**Films that contain tungsten and their calculated work function, surface energy and mean nearest-neighbour distance**

Using VASP 6.6.1 with PBEsol, the work function, surface energy and mean nearest-neighbour distance were calculated for 14 films that contain tungsten, and the results are collected below.

```
crystal        crystal structure    film  work function (eV)  surface energy (J/m²)  mean nearest-neighbour distance (Å)
WP2(100)                    C2/m  14.8 Å               4.659                    1.8                               2.3969
WMo2Si6(001)                C222   6.6 Å               4.312                    2.3                               2.5197
NiW(110)                  P4/mmm   7.5 Å               4.498                    3.0                               2.5226
WMoN(110)                 I4_1md   4.5 Å               4.267                    3.1                               1.9713
ZrVWC2(11-20)                R3m   6.2 Å               3.617                    3.1                               2.0341
WMo2(001)                   Fmmm   6.7 Å               4.773                    3.2                               2.6505
TaW2Mo3(010)                Cmm2   6.7 Å               4.908                    3.3                               2.6832
VW2(001)                    Fmmm  13.0 Å               4.888                    3.3                               2.5862
WMo3(110)                 P4/mmm   6.7 Å               4.808                    3.3                               2.6518
W5Mo(010)                   Cmmm   4.5 Å               4.651                    3.4                               2.5920
WMo6(110)                   C2/m   8.6 Å               4.430                    3.4                               2.5879
W2Mo3(100)                  C2/m  19.2 Å               4.171                    3.4                               2.6462
WMo(010)                    Cmmm   6.7 Å               4.828                    3.4                               2.6608
W2Mo(001)                   Fmmm  20.0 Å               4.888                    3.5                               2.6914
```

A higher surface energy is, for the most part, accompanied by a larger mean nearest-neighbour distance. The tendency does not hold for W5Mo(010) and TaW2Mo3(010). Although W5Mo(010) has a higher surface energy (3.4 J/m², against 3.3 J/m² for TaW2Mo3(010)), its mean nearest-neighbour distance of 2.5920 Å is smaller than the 2.6832 Å of TaW2Mo3(010). The mean nearest-neighbour distance ranges from 1.9713 Å for WMoN(110) to 2.6914 Å for W2Mo(001).